### Calculated minimum direct gaps of crystals that contain antimony

Using Quantum ESPRESSO 7.5 at the PBEsol level, I obtained the minimum direct gaps for 16 crystals that contain antimony, as tabulated below. I list the mean atomic mass for reference. It follows from the chemical formula rather than from the calculations.

```
crystal        structure  minimum direct gap (eV)  mean atomic mass (u)
Na6SbAsO8            P23                     2.61                 28.91
Ca2ScSbO6         P4/mmm                     1.63                 34.29
RbSbF6               R-3                     5.01                 40.15
NaSbN2              R-3m                     1.92                 43.19
B5Sb2AsP2            R3m                     1.33                 43.44
BaCaSb4O12         P-31m                     3.01                 47.58
Y3SbO6                R3                     3.01                 48.45
KSbS2               C2/c                     1.42                 56.24
NaMgSb            P4/nmm                     1.14                 56.35
LiHf2SbO6          I-42m                     1.79                 58.17
Ta3SbO10            P4mm                     1.65                 58.90
SbS2                C2/c                     0.57                 61.96
Ga3SbP2             Imm2                     0.65                 65.48
Al2Ga2Sb3P          Amm2                     0.17                 73.71
Ga7SbAs6           I-4m2                     0.16                 75.67
VRuSb       half-Heusler                     1.05                 91.26
```

Crystals with a higher mean atomic mass tend to have a smaller minimum direct gap. An exception: Y3SbO6 has a higher mean atomic mass than Ca2ScSbO6 (48.45 u against 34.29 u), yet its minimum direct gap of 3.01 eV is larger than the 1.63 eV of Ca2ScSbO6. The tendency fails as well for LiHf2SbO6 against B5Sb2AsP2: the mean atomic mass is higher for LiHf2SbO6 (58.17 u vs. 43.44 u), but the minimum direct gap of LiHf2SbO6 is larger (1.79 eV vs. 1.33 eV).